Calculated density of states near the Fermi level and outward shift of the neighbours for point defects in crystals that contain tin

All 13 point defects in crystals that contain tin in the table were calculated in VASP 6.6.1 with r2SCAN, and the density of states near the Fermi level and outward shift of the neighbours given are the resulting values.

| crystal | crystal structure | defect | DOS within 0.4 eV of the Fermi level (states/eV per atom) | mean outward shift of neighbours (Å) |
|---|---|---|---|---|
| GaSnTe2 | P4/mmm | Ga vacancy, cell of 31 atoms | 0.433 | 0.2 |
| Ca2Ge2Sn | P4/mbm | Sn-on-Ca antisite, cell of 30 atoms | 0.381 | 0.0 |
| SrSnP | P4/nmm | P vacancy, cell of 23 atoms | 0.237 | −0.2 |
| Ge3Sn | R3m | Sn vacancy, cell of 27 atoms | 0.227 | −0.5 |
| CdSnPbTe3 | P3m1 | Te vacancy (next to 3 Pb and 3 Sn), cell of 23 atoms | 0.226 | −0.1 |
| WSnO4 | I4_1md | W vacancy, cell of 23 atoms | 0.204 | 0.3 |
| Si2Ge5Sn | P3m1 | Ge vacancy (next to 3 Si and 1 Sn), cell of 31 atoms | 0.197 | −0.6 |
| Si4GeSnC4 | P3m1 | Si vacancy (site 3 of 4), cell of 29 atoms | 0.193 | 0.4 |
| GeSn | P-3m1 | Sn vacancy (next to 4 Ge), cell of 31 atoms | 0.159 | −0.2 |
| Si4GeSn2C5 | P3m1 | Sn vacancy (site 2 of 2), cell of 35 atoms | 0.158 | 0.1 |
| Si3Ge3SnC | Pmm2 | Si-on-Sn antisite, cell of 32 atoms | 0.108 | −0.2 |
| Si2GeSnC2 | P3m1 | Si-on-Sn antisite, cell of 24 atoms | 0.104 | −0.2 |
| Si2Ge3Sn | P3m1 | Sn-on-Si antisite (site 1 of 2), cell of 24 atoms | 0.049 | 0.2 |

Across these crystals, the density of states near the Fermi level and the outward shift of the neighbours do not appear to be related in any obvious way. The Si vacancy in Si4GeSnC4 has the largest outward shift of the neighbours in the table, at 0.4 Å, while the Ge vacancy in Si2Ge5Sn has the smallest outward shift of the neighbours, at −0.6 Å.